**Crystals of space group P4/nmm: density of states near the Fermi level, lattice parameter c and mean nearest-neighbour distance**

Using VASP and revTPSS, the density of states near the Fermi level, lattice parameter c and mean nearest-neighbour distance were calculated for 7 crystals of space group P4/nmm. The results are tabulated below. Unlike the other columns, the mean atomic mass is obtained from the formula rather than from the calculations.

| crystal | DOS within 0.2 eV of the Fermi level (states/eV per atom) | c (Å) | mean atomic mass (u) | mean nearest-neighbour distance (Å) |
|---|---|---|---|---|
| YCuAs2 | 0.2 | 9.71 | 75.57 | 2.656 |
| YAuAs2 | 0.3 | 9.91 | 108.93 | 2.824 |
| MgCuAs | 0.3 | 6.26 | 54.26 | 2.523 |
| IrRu | 0.9 | 7.62 | 146.64 | 2.680 |
| PdRu | 1.0 | 7.71 | 103.75 | 2.642 |
| RhRu | 1.0 | 7.59 | 101.99 | 2.666 |
| NiRu | 1.3 | 7.04 | 79.88 | 2.508 |

The mean nearest-neighbour distances range from 2.508 Å for NiRu to 2.824 Å for YAuAs2. In general, the mean atomic mass rises with the mean nearest-neighbour distance, though not in every case. A case that does not fit is the comparison of YCuAs2 (mean nearest-neighbour distance 2.656 Å, mean atomic mass 75.57 u) with PdRu (mean nearest-neighbour distance 2.642 Å, mean atomic mass 103.75 u), where the larger mean nearest-neighbour distance is accompanied by a lower mean atomic mass.